**Exercise: minimum optical phonon frequency and Debye temperature for a set of crystals that contain arsenic**

For this exercise we take 9 crystals that contain arsenic and tabulate their minimum optical phonon frequency and Debye temperature. Every value was calculated with PET-MAD-S 1.6, using UPET.

```
crystal      structure  min. optical phonon at Γ (cm⁻¹)  elastic Debye temperature (K)
TaNb3AsP3           Cm                              133                          455.4
LuMgCuAs2         P3m1                               65                          309.2
NaSr2AsI2        P-6m2                               34                          154.3
Mg2AsN3         Cmc2_1                              190                          650.8
Al5Sb2AsN2          C2                              101                          409.9
InBAsP            P3m1                               79                          382.9
ZnCdSi2As4         I-4                               65                          329.3
Al3In3Sb5As       P3m1                               26                          233.5
Ga2In2AsN3          Pm                               62                          287.3
```

Crystals with a higher Debye temperature tend, on the whole, to have a higher minimum optical phonon frequency as well. Compare Al3In3Sb5As with NaSr2AsI2: Al3In3Sb5As has the higher Debye temperature, 233.5 K as against 154.3 K, and yet its minimum optical phonon frequency (26 cm⁻¹) is lower than that of NaSr2AsI2 (34 cm⁻¹). Taking the 3 crystals that contain nitrogen on their own, we find a mean Debye temperature of 449.3 K. For the remainder the mean is 310.8 K. Of all the crystals listed, Mg2AsN3 has the highest Debye temperature (650.8 K) and NaSr2AsI2 the lowest (154.3 K).